### Formation energy and density of states near the Fermi level across a set of crystals of two elements

Using GPAW with LDA, the formation energy and density of states near the Fermi level were calculated for 18 crystals of two elements. The table below shows what came out.

```
crystal	formation energy (eV/atom)	DOS within 0.2 eV of the Fermi level (states/eV per atom)
TiTa (R-3m)	0.1582	1.469
Ta2V (I4/mmm)	0.0293	1.460
CoAg (NiAs type)	0.4702	1.209
FeCu (P4/mmm)	0.1794	0.991
CuS (zinc blende)	-0.3069	0.753
ZnN (zinc blende)	0.3300	0.717
CaAl2 (cubic Laves)	-0.3764	0.468
TaS2 (CdI2 type)	-1.2230	0.459
AlAg (Fd-3m)	0.0784	0.459
Al5Co2 (C2/m)	-0.3799	0.409
GaNi (CsCl type)	-0.4336	0.406
Al2Ru (antifluorite)	-0.3096	0.397
MoP (WC type)	-0.7854	0.382
Ag3Sn (Cu3Au type)	-0.0192	0.285
ZrSi (Pnma)	-1.0304	0.267
TiSi2 (Cmcm)	-0.6670	0.259
NaAu2 (cubic Laves)	-0.3395	0.223
NbN (WC type)	-1.5898	0.124
```

The crystal with the highest formation energy is CoAg (0.4702 eV/atom), and the one with the lowest formation energy is NbN (-1.5898 eV/atom). As a rule, crystals with a higher formation energy also have a higher density of states near the Fermi level, though the rule does not hold in every case. NaAu2 does not follow this pattern. Its formation energy of -0.3395 eV/atom is higher than the -1.2230 eV/atom of TaS2, yet its density of states near the Fermi level, 0.223 states/eV per atom, is lower than that of TaS2 (0.459 states/eV per atom). It helps to compare groups. Among the 3 crystals that contain silver, the formation energy averages 0.1765 eV/atom, whereas the remaining crystals average -0.4496 eV/atom.